Comparing crystals of space group Pnnm by Young's modulus, minimum direct gap and Debye temperature

None of the numbers below were measured. The Young's modulus, minimum direct gap and Debye temperature of these 9 crystals of space group Pnnm were calculated with r2SCAN in VASP.

| crystal | Young's modulus (GPa) | minimum direct gap (eV) | elastic Debye temperature (K) |
|---|---|---|---|
| RuP2 | 367 | 1.12 | 669 |
| CaCl2 | 35 | 6.06 | 272 |
| OsSe2 | 251 | 0.83 | 390 |
| FeTe2 | 189 | 0.87 | 372 |
| OsP2 | 412 | 1.19 | 572 |
| InS | 48 | 2.16 | 227 |
| FeP2 | 394 | 0.89 | 806 |
| RuSb2 | 215 | 0.61 | 374 |
| RuAs2 | 288 | 0.93 | 489 |

Knowing the minimum direct gap of a crystal here tells you little about its Debye temperature. CaCl2 has the largest minimum direct gap in the table, at 6.06 eV, and RuSb2 the smallest, at 0.61 eV.